**Crystals of space group Fm-3m: mean nearest-neighbour distance, density of states near the Fermi level and Debye temperature**

The table gives calculated values for 13 crystals of space group Fm-3m. It shows the mean nearest-neighbour distance, density of states near the Fermi level and Debye temperature. We used PBEsol in the unnamed plane-wave code for all of them.

| crystal | mean nearest-neighbour distance (Å) | DOS within 0.2 eV of the Fermi level (states/eV per atom) | elastic Debye temperature (K) |
|---|---|---|---|
| KBaV2O6 | 2.078 | 0.215 | 703.98 |
| Ti6AlSnC2 | 2.257 | 0.698 | 539.84 |
| AlRh7 | 2.671 | 0.955 | 506.58 |
| Ba2AlOsO6 | 2.120 | 0.294 | 503.18 |
| Ni7Cu | 2.456 | 1.379 | 491.14 |
| Ba2TaRuO6 | 2.165 | 0.351 | 480.39 |
| Ca6SiGeN2 | 2.571 | 0.804 | 450.79 |
| Ca6AuSiN2 | 2.576 | 0.582 | 386.85 |
| Y6Al2N | 2.555 | 0.685 | 358.61 |
| CuAg7 | 2.832 | 0.287 | 262.55 |
| HfZn3 | 2.718 | 0.271 | 243.05 |
| K2WCl6 | 2.594 | 1.063 | 173.31 |
| CuAu7 | 2.854 | 0.314 | 162.70 |

- There is a trend in the table. Crystals with a larger mean nearest-neighbour distance tend to have a lower Debye temperature.
- An exception is AlRh7. Its mean nearest-neighbour distance is larger than that of Y6Al2N, at 2.671 Å against 2.555 Å. Its Debye temperature is higher, though, at 506.58 K against 358.61 K.
- 3 crystals in the table contain barium. Their mean Debye temperature is 562.52 K. The other crystals have a mean Debye temperature of 357.54 K.
- The highest Debye temperature belongs to KBaV2O6, with 703.98 K. The lowest Debye temperature belongs to CuAu7, with 162.70 K.